**Crystals of space group R-3m and their density and volume per atom**

For 16 crystals of space group R-3m, we compute the density and volume per atom with PBE, using VASP 6.6.1, and collect the results in the table below. The mean atomic mass does not come from the calculations. It follows directly from the chemical formula.

\begin{tabular}{lrrr}
\hline
crystal & mean atomic mass (u) & density (g/cm³) & volume per atom (Å³) \\
\hline
Be3S2 & 18 & 2.44 & 12.42 \\
Al2Cl2F & 29 & 2.46 & 19.40 \\
CaGeF2 & 38 & 3.63 & 17.23 \\
Zn2SnN3 & 49 & 3.84 & 21.03 \\
MgZr2N & 55 & 4.25 & 21.54 \\
ScSb2N3 & 55 & 5.87 & 15.58 \\
Zr3AlN3 & 49 & 6.18 & 13.15 \\
HfB4 & 44 & 6.38 & 11.55 \\
BaCd3Se4 & 99 & 6.44 & 25.48 \\
Si3Bi2Te2 & 108 & 7.10 & 25.32 \\
CrPdN2 & 47 & 7.53 & 10.28 \\
Nb3As2 & 86 & 7.69 & 18.51 \\
CoPdO2 & 49 & 7.77 & 10.54 \\
LuVGa2 & 91 & 8.00 & 18.95 \\
InPd & 111 & 10.16 & 18.08 \\
AlAu & 112 & 10.60 & 17.55 \\
\hline
\end{tabular}

- Of all the crystals here, AlAu shows the highest density, at 10.60 g/cm³, while Be3S2 shows the lowest density, at 2.44 g/cm³.
- Crystals with a higher density tend to have a higher mean atomic mass as well.
- The trend breaks for CrPdN2 and MgZr2N. Although the density of CrPdN2 is higher (7.53 g/cm³, compared with 4.25 g/cm³ for MgZr2N), the mean atomic mass of CrPdN2 is lower (47 u, compared with 55 u).
- Although its atoms are heavier, MgZr2N is less dense than CrPdN2 because each atom occupies more space (21.54 Å³ compared with 10.28 Å³). Density equals mean atomic mass over volume per atom, so this difference decides the result.
- With a density of 6.38 g/cm³ for HfB4 and 6.44 g/cm³ for BaCd3Se4, the two crystals are almost equal in this respect, yet the mean atomic mass is 44 u for HfB4 and 99 u for BaCd3Se4.